Listed are 9 films that contain titanium with their mean nearest-neighbour distance and net spin moment per atom, as calculated by PBE in GPAW 26.7.0.

```
crystal          crystal structure                     film  mean nearest-neighbour distance (Å)  net moment per atom (μB)
KTiS2(11-20)                  R-3m                    5.5 Å                                 2.57                      0.08
CaTiBePb2(100)              P4/nmm                    6.7 Å                                 2.73                      0.07
Ti2Ta3W5(010)                    –  12 Å, Ti at the surface                                 2.73                      0.04
TiPtSi2(010)                     –   7 Å, Ti at the surface                                 2.46                      0.05
TiVO4(100)                   I-4m2                    5.7 Å                                 1.85                      0.14
TiNbO4(100)                  I-4m2                    7.9 Å                                 1.89                      0.00
Li2TiAg3(110)                    –  13 Å, Ti at the surface                                 2.74                      0.10
Ti4AlGaSi2(010)                  –  10 Å, Al at the surface                                 2.55                      0.21
Ti2Cu5Au3(110)                   –  10 Å, Ti at the surface                                 2.67                      0.10
```

No consistent tendency linking the net spin moment per atom to the mean nearest-neighbour distance is observed in the table.